The table lists density of states near the Fermi level and work function for 17 films with (110) faces, calculated with PBEsol in VASP 6.6.1.

| crystal | crystal structure | film | DOS within 0.2 eV of the Fermi level (states/eV per atom) | work function (eV) |
|---|---|---|---|---|
| Ca(110) | fcc | 5.8 Å | 1.62 | 2.8 |
| Hf2Au(110) | I4/mmm | 4.5 Å | 1.58 | 4.0 |
| TiNb(110) | I4_1/amd | 6.8 Å | 1.58 | 4.6 |
| Co3Ni2Ru(110) | Pmmm | 6.1 Å | 1.44 | 5.2 |
| V3PtRu2(110) | – | 13 Å, Pt at the surface | 1.09 | 5.1 |
| Ti2AlMo(110) | Heusler | 8.9 Å | 1.03 | 4.5 |
| TiRh2W(110) | P4/mmm | 5.9 Å | 0.96 | 4.5 |
| Fe2CoNi(110) | P4/mmm | 6.1 Å | 0.96 | 4.9 |
| CoNi2Cu2(110) | I4/mmm | 7.0 Å | 0.96 | 4.8 |
| AlRu(110) | CsCl type | 12.6 Å | 0.93 | 4.8 |
| MgRh(110) | CsCl type | 13.1 Å | 0.77 | 4.3 |
| ScAlCdAg(110) | F-43m | 4.7 Å | 0.74 | 4.1 |
| IrRuSiGe(110) | P4mm | 8.2 Å | 0.57 | 5.0 |
| PtSn4(110) | Ccce | 11.2 Å | 0.45 | 4.2 |
| Ga6In4Cu5(110) | – | 10 Å, In at the surface | 0.35 | 4.2 |
| Al2NiCu(110) | P4/mmm | 10.2 Å | 0.34 | 4.7 |
| NiSi(110) | Pmmn | 11.0 Å | 0.23 | 4.8 |

Ca(110) has the highest density of states near the Fermi level in the table, 1.62 states/eV per atom. The lowest density of states near the Fermi level, 0.23 states/eV per atom, belongs to NiSi(110). In this set, the density of states near the Fermi level does not follow the work function in any clear way. Of the crystals listed, 3 contain copper. Their mean density of states near the Fermi level is 0.55 states/eV per atom, compared with 1.00 states/eV per atom for the others.